**Calculated change in volume per atom and distance to the site's neighbours for point defects in crystals that contain indium**

Using VASP 6.6.1 with rev-vdW-DF2, we obtained the change in volume per atom and distance to the site's neighbours of 9 point defects in crystals that contain indium, listed in the table below.

```
crystal      crystal structure                      defect  change in volume (%)  mean distance to neighbours (Å)
Zn3In2S6                  P3m1  Al-doped, cell of 33 atoms                  0.88                           2.2979
AlInTeSe                  P3m1  Co-doped, cell of 32 atoms                 -3.28                           2.3997
In2SeS                   P-6m2                     12.5% P                 -0.33                           2.5112
Ga2In2Te3S                P3m1                      25% Mg                 -1.43                           2.5704
Ga3In5Se5S3                 Cm                      20% Cd                 -0.35                           2.5918
In2TeSe                 P6_3mc  Cd-doped, cell of 32 atoms                 -1.03                           2.7244
ZnIn2S4                    R3m                      25% Sb                  5.00                           2.8943
InBr                      Cmcm                       25% S                 -6.74                           2.9328
In2GeTe4                   R3m                    6.25% Br                  0.86                           3.1842
```

Sorting the crystals by distance to the site's neighbours gives no recognizable pattern in the change in volume per atom. ZnIn2S4 with 25% Sb reaches the largest change in volume per atom in the table (5.00 %), while InBr with 25% S has the smallest (-6.74 %).